Listing of density and mean nearest-neighbour distance for crystals of three elements

Runs with AM05 in VASP 6.6.1 give the density and mean nearest-neighbour distance of 14 crystals of three elements shown below. Mean atomic masses come from the chemical formulas, not from the calculations.

```
crystal   structure  density (g/cm³)  mean nearest-neighbour distance (Å)  mean atomic mass (u)
InAu2Sn       P-6m2           11.861                                 2.81                 156.9
In7CuAu4      P-43m           10.262                                 2.77                 137.9
AlCuPt2       I-4m2           14.464                                 2.64                 120.2
In5Sb4As        R3m            5.604                                 2.77                 113.6
In5Sb4P         R3m            5.495                                 2.74                 109.2
In5Sb4N         R3m            5.777                                 2.63                 107.5
Sn3Te2S      I4/mmm            6.173                                 2.96                 107.2
LiInTe2         R3m            4.768                                 2.73                  94.2
CuAgRu2        P2/m           11.366                                 2.64                  93.4
Ta3NbC4      I4/mmm           12.952                                 2.21                  85.5
Ga2InAs3      I-4m2            5.397                                 2.49                  79.8
WSiO4          Pnc2            8.246                                 1.80                  46.0
V2MoO8         Cmm2            3.741                                 1.73                  29.6
B2AsN           R3m            4.747                                 1.71                  27.6
```

A larger mean nearest-neighbour distance mostly goes with a higher mean atomic mass. Not every pair follows the rule. The mean nearest-neighbour distance of Sn3Te2S is larger than that of AlCuPt2, 2.96 Å against 2.64 Å, yet its mean atomic mass, 107.2 u, is lower than that of AlCuPt2, 120.2 u.